Minimum direct gap, ionisation energy and electron affinity, calculated with HSE06 in VASP, for 10 films that contain silicon. Values are below.

```
crystal          crystal structure             film  minimum direct gap (eV)  ionisation energy (eV)  electron affinity (eV)
Sr3SiO(001)                   Pnma           14.1 Å                     0.41                   1.880                   1.475
SiSn(10-10)                  P-3m1  7.3 Å, H-capped                     1.71                   4.957                   3.362
Cu2SiSeS2(010)                Imm2           16.5 Å                     1.45                   5.273                   3.844
Ag2SiTe3(010)               Cmc2_1           11.4 Å                     1.61                   5.525                   4.014
AlSiP3(001)                   Pnma           12.1 Å                     1.30                   5.549                   4.496
SiN2(110)                     Pa-3            4.7 Å                     1.27                   5.759                   4.728
CdAg2SiTe4(100)              I-42m           12.5 Å                     1.65                   5.948                   4.327
LiInSi2O6(001)                C2/c            5.1 Å                     2.93                   7.019                   4.091
GaSiO3(11-20)                P-31m            7.0 Å                     4.68                   8.134                   3.453
SiO2(100)                   rutile            8.4 Å                     6.83                  10.030                   3.199
```

Sorting by ionisation energy roughly sorts by minimum direct gap too. A higher ionisation energy mostly goes with a larger minimum direct gap. Compare SiN2(110) and SiSn(10-10). SiN2(110) has the higher ionisation energy, 5.759 eV against 4.957 eV. But its minimum direct gap is smaller, 1.27 eV against 1.71 eV. Largest value of minimum direct gap is for SiO2(100) (6.83 eV). Smallest is for Sr3SiO(001) (0.41 eV). Average minimum direct gap: 3.71 eV over the 4 crystals that contain oxygen, 1.50 eV over all others.